## Films with (001) faces that contain oxygen and their calculated mean nearest-neighbour distance, work function and density of states near the Fermi level

Table 1 gives calculated values of mean nearest-neighbour distance, work function and density of states near the Fermi level for 7 films with (001) faces that contain oxygen. The calculations used revPBE and were run in SIESTA.

```
crystal        crystal structure                     film  mean nearest-neighbour distance (Å)  work function (eV)  DOS within 0.2 eV of the Fermi level (states/eV per atom)
Ba2IrO4(001)                   –  13 Å, Ba at the surface                                2.248                 1.1                                                      0.527
BaSrIrO4(001)                  –  13 Å, Sr at the surface                                2.228                 2.0                                                      0.554
BaIrPbO4(001)                  –  13 Å, Pb at the surface                                2.224                 3.3                                                      0.600
Sr2VO4(001)               I4/mmm                   12.8 Å                                2.143                 1.3                                                      0.386
AuO2(001)                      –   7 Å, Au at the surface                                2.123                 6.2                                                      1.277
Ag2AuO6(001)                   –   7 Å, Ag at the surface                                2.107                 6.3                                                      1.643
Cu2AuO6(001)                   –   7 Å, Cu at the surface                                2.028                 6.5                                                      1.951
```

At 1.951 states/eV per atom, the density of states near the Fermi level of Cu2AuO6(001) is the highest in the set. At 0.386 states/eV per atom, that of Sr2VO4(001) is the lowest. Where the work function is larger, the density of states near the Fermi level is usually higher as well. Sr2VO4(001) runs against this tendency when compared with Ba2IrO4(001). Its work function is larger, with 1.3 eV as opposed to 1.1 eV. Its density of states near the Fermi level, however, is lower, with 0.386 states/eV per atom as opposed to 0.527 states/eV per atom. Crystals that contain gold number 3 in this table. Their mean density of states near the Fermi level is 1.624 states/eV per atom, compared with 0.517 states/eV per atom for the others.